# Crystals that contain aluminium: computed entropy at 298 K, shear modulus, elastic constant C11 and elastic constant C12

We calculated the entropy at 298 K, shear modulus, elastic constant C11 and elastic constant C12 of 9 crystals that contain aluminium. The method was PET-OMAD-S, and the program was UPET 0.3.1. The results are in the table.

| crystal | entropy at 298 K (J/(K·mol of atoms)) | shear modulus (GPa) | C11 (GPa) | C12 (GPa) |
|---|---|---|---|---|
| AlCl3 (R-3c) | 28 | 33.78 | 74.2 | 8.30 |
| LiAlGe (half-Heusler) | 25 | 43.98 | 110.0 | 33.42 |
| LiAlAu2 (Heusler) | 37 | 36.05 | 124.5 | 91.82 |
| LiAlSi (half-Heusler) | 21 | 50.93 | 126.2 | 37.14 |
| Al3Ag (Cu3Au type) | 34 | 33.16 | 127.9 | 72.44 |
| Al3Rh (P-6m2) | 27 | 40.81 | 142.0 | 52.78 |
| AlBAs2 (P-4m2) | 23 | 52.52 | 165.8 | 34.10 |
| Al2CoCu (Heusler) | 27 | 57.15 | 179.1 | 140.72 |
| Ti3AlB (Pm-3m) | 23 | 85.92 | 293.5 | 48.09 |

- A higher entropy at 298 K generally went with a lower shear modulus. This was a tendency, not a strict rule.
- Al2CoCu went against this. Its entropy at 298 K was higher than that of LiAlSi (27 J/(K·mol of atoms) against 21 J/(K·mol of atoms)). Yet its shear modulus was higher: 57.15 GPa against 50.93 GPa.
- LiAlAu2 had the highest entropy at 298 K in the table, 37 J/(K·mol of atoms). LiAlSi had the lowest, 21 J/(K·mol of atoms).